The table lists density of states near the Fermi level, work function and maximum atomic spin moment for 6 films with (100) faces, calculated with PBEsol in Quantum ESPRESSO 7.5.

```
crystal          crystal structure                     film  DOS within 0.2 eV of the Fermi level (states/eV per atom)  work function (eV)  max. spin moment of an atom (μB)
FeNi(100)                   P4/nmm                    3.7 Å                                                        1.3                4.40                              2.75
VO2(100)                         –    9 Å, O at the surface                                                        0.4                5.70                              0.97
VMnO4(100)                    Cmmm                   12.6 Å                                                        0.5                6.24                              2.24
MnFe6(100)                    C2/m                    8.7 Å                                                        1.1                4.41                              2.71
Fe3Co(100)                    Pmma                    7.9 Å                                                        0.8                4.98                              2.78
Ti2Nb2SeO7(100)                  –  13 Å, Se at the surface                                                        0.5                5.07                              0.11
```

Of all entries, FeNi(100) has the highest density of states near the Fermi level and VO2(100) the lowest density of states near the Fermi level, at 1.3 states/eV per atom and 0.4 states/eV per atom. On the whole, the work function is smaller where the density of states near the Fermi level is higher. VMnO4(100) is an exception: its density of states near the Fermi level is higher than that of VO2(100) (0.5 states/eV per atom against 0.4 states/eV per atom), yet its work function is larger (6.24 eV against 5.70 eV). The 3 crystals that contain oxygen have a mean density of states near the Fermi level of 0.5 states/eV per atom, the others one of 1.1 states/eV per atom.